Listed below are 10 point defects in crystals that contain germanium with their defect formation energy, outward shift of the neighbours and maximum shift of a host atom. All values were calculated with SevenNet-0 in SevenNet.

| crystal | crystal structure | defect | defect formation energy (eV) | mean outward shift of neighbours (Å) | max. shift of a host atom (Å) |
|---|---|---|---|---|---|
| Si2Ge | P-3m1 | Si vacancy (next to 1 Ge and 3 Si), cell of 23 atoms | 1.08 | -0.6 | 2.1 |
| SiGe2Sn | R3m | Sn vacancy, cell of 27 atoms | 0.81 | -0.4 | 0.5 |
| Ge7Sn | P-43m | Sn vacancy, cell of 31 atoms | 1.15 | -0.4 | 0.4 |
| SiGe3Sn2 | P3m1 | Ge vacancy (next to 1 Ge and 3 Sn), cell of 23 atoms | 0.55 | -0.4 | 0.4 |
| GeSb2Te4 | – | Te-on-Sb antisite (site 2 of 2), sheet, cell of 28 atoms | 0.42 | 0.0 | 0.4 |
| Si3Ge2 | C2/m | Ge vacancy (next to 1 Ge and 3 Si), cell of 29 atoms | 2.28 | -0.3 | 0.3 |
| Ge2SiN4 | P2_1/m | N vacancy (site 3 of 4), cell of 27 atoms | 2.05 | -0.2 | 0.2 |
| HfZn2GeO6 | R3 | Ge-on-Zn antisite (site 1 of 2), cell of 40 atoms | 2.11 | 0.2 | 0.2 |
| Mg2TiGeO6 | R3 | Ti-on-Mg antisite (site 2 of 2), cell of 40 atoms | 0.59 | 0.0 | 0.1 |
| SiGe | Pmma | Si-on-Ge antisite, −1.2% biaxial strain in the (100) plane, cell of 32 atoms | -0.03 | 0.0 | 0.0 |

The outward shift of the neighbours is largest for the Ge-on-Zn antisite in HfZn2GeO6 (0.2 Å) and smallest for the Si vacancy in Si2Ge (-0.6 Å). Where the outward shift of the neighbours is larger, the maximum shift of a host atom is mostly smaller. Against this tendency, the Te-on-Sb antisite in GeSb2Te4 has a larger outward shift of the neighbours than the Ge vacancy in Si3Ge2 (0.0 Å against -0.3 Å) and still a larger maximum shift of a host atom (0.4 Å against 0.3 Å). The Ge-on-Zn antisite in HfZn2GeO6 and the Si-on-Ge antisite in SiGe also depart from the tendency. Of the two, the larger outward shift of the neighbours belongs to the Ge-on-Zn antisite in HfZn2GeO6 (0.2 Å versus 0.0 Å), whereas the maximum shift of a host atom of the Ge-on-Zn antisite in HfZn2GeO6, 0.2 Å, is larger than the 0.0 Å of the Si-on-Ge antisite in SiGe. A mean outward shift of the neighbours of -0.4 Å is found for the 3 crystals that contain tin, compared with -0.1 Å for the rest.